These are my r2SCAN results from VASP for 18 crystals of space group P3m1 that contain oxygen, listing the mean nearest-neighbour distance, formation energy and band gap of each.

```
crystal,mean nearest-neighbour distance (Å),formation energy (eV/atom),band gap (eV)
Zn2SnO3,2.02,-1.35,0.00
AlAuO2,1.88,-1.52,0.00
GePbCO,2.13,0.39,0.00
ZnCuO2,1.94,-1.08,0.00
Zn2CdHg3O6,2.08,-0.81,0.00
CdGeCO,2.02,0.42,0.00
MgHg2O3,2.08,-1.07,0.00
AlCdCuO3,2.05,-1.64,0.00
GaCdCuO3,2.10,-1.17,0.00
InCdCuO3,2.20,-1.11,0.00
La2Y2Al2O9,2.14,-3.25,2.51
Mg3ZnO4,1.97,-2.59,2.69
ZrHfSiO6,1.98,-3.07,2.89
TiSn3O8,1.86,-1.83,3.12
Ti3SiO8,1.72,-3.16,3.82
Si3SnO8,1.63,-2.55,3.90
TiSi2SnO8,1.65,-2.65,4.23
TiSi3O8,1.62,-3.06,4.73
```

InCdCuO3 has the largest mean nearest-neighbour distance in the table at 2.20 Å, and TiSi3O8 has the smallest mean nearest-neighbour distance at 1.62 Å. The band gap and the mean nearest-neighbour distance run against each other fairly well: a larger band gap mostly means a smaller mean nearest-neighbour distance, with some exceptions. One case that doesn't fit is La2Y2Al2O9 compared with Zn2SnO3. The band gap of La2Y2Al2O9 is 2.51 eV and that of Zn2SnO3 is 0.00 eV, but the mean nearest-neighbour distance of La2Y2Al2O9 (2.14 Å) is larger than the 2.02 Å of Zn2SnO3. Likewise, ZrHfSiO6 has a larger band gap than AlAuO2 (2.89 eV compared with 0.00 eV), and still its mean nearest-neighbour distance is larger, at 1.98 Å compared with 1.88 Å. The mean nearest-neighbour distance climbs steadily along AlCdCuO3 2.05 Å, GaCdCuO3 2.10 Å, InCdCuO3 2.20 Å, where the only change is one element moving down the group.